This table covers 6 films that contain scandium. The ionisation energy, electron affinity and band gap shown for each were calculated with SCAN, with VASP 6.6.1 as the code. The crystal structures used here had been relaxed beforehand with r2SCAN.

| crystal | crystal structure | film | ionisation energy (eV) | electron affinity (eV) | band gap (eV) |
|---|---|---|---|---|---|
| YScN2(100) | P4/nmm | 10.1 Å | 3.09 | 2.225 | 0.861 |
| ScAlO3(11-20) | R3c | 10.1 Å | 6.94 | 2.548 | 4.388 |
| ScInO3(0001) | R-3 | 19.1 Å | 6.43 | 2.991 | 3.435 |
| Sc2InN3(10-10) | P-3m1 | 11.1 Å | 3.76 | 3.313 | 0.451 |
| ScInN2(110) | P4/mmm | 9.1 Å | 3.92 | 3.669 | 0.246 |
| ScAsO4(110) | I4_1/amd | 9.5 Å | 8.25 | 4.281 | 3.969 |

For the band gap, the range runs from 0.246 eV for ScInN2(110) up to 4.388 eV for ScAlO3(11-20). There is a tendency for a higher ionisation energy to come with a larger band gap, with some exceptions. The trend does not hold for ScInN2(110) and YScN2(100). The ionisation energy is 3.92 eV for ScInN2(110) and 3.09 eV for YScN2(100), while the band gap is 0.246 eV for ScInN2(110), which is smaller than the 0.861 eV of YScN2(100). If we take only the 3 crystals that contain oxygen, the mean band gap is 3.931 eV. For the rest it is 0.519 eV.